**Crystals of four elements: maximum zone-centre phonon frequency without LO shift, Debye temperature, band gap and mean nearest-neighbour distance**

This table covers 10 crystals of four elements. Their maximum zone-centre phonon frequency without LO shift, Debye temperature, band gap and mean nearest-neighbour distance were calculated with PBEsol using the unnamed code.

| crystal | max. phonon at Γ, no LO shift (cm⁻¹) | elastic Debye temperature (K) | band gap (eV) | mean nearest-neighbour distance (Å) |
|---|---|---|---|---|
| ZnSnAsP (I2_12_12_1) | 322.6 | 308.38 | 0.308 | 2.4276 |
| MgSiAsP (I2_12_12_1) | 464.3 | 372.32 | 1.089 | 2.3547 |
| HfTi2NiSi4 (Pm) | 464.5 | 412.33 | 0.000 | 2.4153 |
| BeCd3Se2S2 (Cmm2) | 479.4 | 245.24 | 1.268 | 2.3168 |
| ScAlBi2O6 (R3) | 588.6 | 384.54 | 1.793 | 2.0322 |
| Ba2CuO2F (R-3m) | 643.4 | 197.13 | 2.240 | 2.2201 |
| Mg2SiSnO6 (R3) | 690.6 | 682.34 | 3.542 | 1.8814 |
| La2MgHfO6 (R3) | 703.4 | 396.77 | 4.346 | 2.1190 |
| Mg3ZnSi2O8 (R-3m) | 808.5 | 807.30 | 3.655 | 1.7831 |
| MgZrTa2O8 (P2) | 834.0 | 456.01 | 3.869 | 1.9527 |

In most cases, a crystal whose maximum zone-centre phonon frequency without LO shift is higher also has a larger band gap. Against the trend, HfTi2NiSi4 combines a higher maximum zone-centre phonon frequency without LO shift than ZnSnAsP (464.5 cm⁻¹ versus 322.6 cm⁻¹) with a smaller band gap (0.000 eV versus 0.308 eV). MgZrTa2O8 shows the highest maximum zone-centre phonon frequency without LO shift in the table (834.0 cm⁻¹), while ZnSnAsP shows the lowest (322.6 cm⁻¹).